In this round I calculated maximum atomic spin moment, volume per atom, band gap on the k-point mesh and formation energy for 10 crystals of space group Cmc2_1 using VASP 6.6.1 with PBE+U, and I list the values here. Gaps under 0.1 eV are given as zero.

```
crystal     max. spin moment of an atom (μB)  volume per atom (Å³)  gap on the k-point mesh (eV)  formation energy (eV/atom)
BaNb2Ni2O9                              1.56                 13.60                          0.00                       -2.26
Ni3Sb2O7                                1.78                 11.78                          0.00                       -1.37
Lu2Mn2BiO7                              4.28                 13.29                          0.00                       -2.73
Mn2CoBiO6                               3.82                 12.66                          0.53                       -1.66
La2TiCrO7                               2.06                 12.64                          0.89                       -3.35
BaMnFeO4                                4.16                 16.18                          1.03                       -2.19
Nb2Cr2PbO9                              2.98                 13.57                          1.31                       -2.48
SrGd2Nb2O9                              6.84                 14.22                          2.58                       -3.45
SrFeF4                                  3.77                 14.95                          3.41                       -3.38
BaFeF4                                  3.77                 15.99                          3.71                       -3.41
```

Broadly, a crystal with a larger band gap on the k-point mesh also has a larger volume per atom in these results. I note an exception in La2TiCrO7 compared with BaNb2Ni2O9: its band gap on the k-point mesh is larger (0.89 eV versus 0.00 eV), while its volume per atom is smaller (12.64 Å³ versus 13.60 Å³). The 3 crystals that contain iron have a mean volume per atom of 15.71 Å³, while the others average 13.11 Å³.